Crystals of space group P2/m that contain aluminium compared by volume per atom, density and formation energy

For 11 crystals of space group P2/m that contain aluminium, the volume per atom, density and formation energy were computed with PBEsol, using VASP. The results are given in the table. Unlike the other columns, the mean atomic mass follows from the chemical formula and needs no calculation. A word of caution: calculations like these cannot show whether all of these crystals can be made, and a few of them exist only on paper.

```
crystal,mean atomic mass (u),volume per atom (Å³),density (g/cm³),formation energy (eV/atom)
Zn3Al5,41,15.597,4.4,0.04
AlIn5N6,57,11.894,8.0,-0.04
Li3Al5,19,16.079,2.0,-0.09
Al2NiCu,44,12.664,5.8,-0.27
Ti3VAl6Ni2,39,14.149,4.6,-0.43
Ti3TaAl6Ni2,50,14.581,5.7,-0.44
Ti3NbAl6Ni2,43,14.591,4.9,-0.45
NbAlP2Cl2,42,18.227,3.8,-0.51
Al5Ni2CuRu2,52,12.572,6.8,-0.62
MgAlSe2I,67,26.988,4.1,-0.74
AlCuSO,35,12.949,4.4,-1.22
```

Looking at the volume per atom column, the largest value is 26.988 Å³ for MgAlSe2I and the smallest is 11.894 Å³ for AlIn5N6. Crystals with a higher density mostly have a smaller volume per atom, though this is a tendency and not a strict rule. Compare Ti3NbAl6Ni2 with AlCuSO. Although Ti3NbAl6Ni2 has the higher density (4.9 g/cm³ versus 4.4 g/cm³), its volume per atom of 14.591 Å³ is larger than the 12.949 Å³ of AlCuSO. Comparing Ti3NbAl6Ni2 with AlCuSO, the heavier atoms of Ti3NbAl6Ni2 (43 u on average, against 35 u) explain why it is denser despite its larger volume per atom. Down the group, the volume per atom shows no steady trend: Ti3VAl6Ni2 14.149 Å³, Ti3NbAl6Ni2 14.591 Å³, Ti3TaAl6Ni2 14.581 Å³.